Here we list mean nearest-neighbour distance and lattice parameter c for 8 crystals with the hcp structure. The calculations used PBE+D3(BJ) and were run in VASP.

```
crystal  mean nearest-neighbour distance (Å)  c (Å)
Bi                                      3.43  5.912
Tl                                      3.41  5.478
Sn                                      3.31  5.356
Mg                                      3.11  5.036
Zn                                      2.62  4.795
Al                                      2.80  4.704
Ag                                      2.88  4.703
As                                      2.73  3.554
```

Bi has the largest mean nearest-neighbour distance in the table, 3.43 Å. Zn has the smallest mean nearest-neighbour distance, 2.62 Å. Sorting by mean nearest-neighbour distance roughly sorts by lattice parameter c too. Crystals with a larger mean nearest-neighbour distance mostly have a larger lattice parameter c. Compare Ag and Zn. Ag has the larger mean nearest-neighbour distance, 2.88 Å against 2.62 Å. But its lattice parameter c is smaller, 4.703 Å against 4.795 Å.